**Surface energy and mean nearest-neighbour distance of films that contain lithium**

This table holds surface energy and mean nearest-neighbour distance for 7 films that contain lithium. The calculations used SevenNet-0+D3(BJ) as implemented in SevenNet.

| crystal | crystal structure | film | surface energy (J/m²) | mean nearest-neighbour distance (Å) |
|---|---|---|---|---|
| LiInF4(010) | Pbcn | 11.7 Å | 0.7 | 1.974 |
| LiAlO2(11-20) | R-3m | 9.8 Å | 2.4 | 1.895 |
| LiNbO3(11-20) | R3c | 5.2 Å | 1.1 | 1.878 |
| Li4WO4(101) | I4/m | 8.7 Å | 0.7 | 1.894 |
| CsLiTeO4(100) | I-4 | 12.1 Å | 0.4 | 2.006 |
| LiTaO3(11-20) | R3c | 10.3 Å | 1.5 | 1.905 |
| LiCl(110) | rock salt | 3.6 Å | 0.4 | 2.312 |

A larger mean nearest-neighbour distance tends to go with a lower surface energy. Compare LiAlO2(11-20) and LiNbO3(11-20). LiAlO2(11-20) has a larger mean nearest-neighbour distance (1.895 Å, against 1.878 Å for LiNbO3(11-20)), but a higher surface energy (2.4 J/m², against 1.1 J/m²).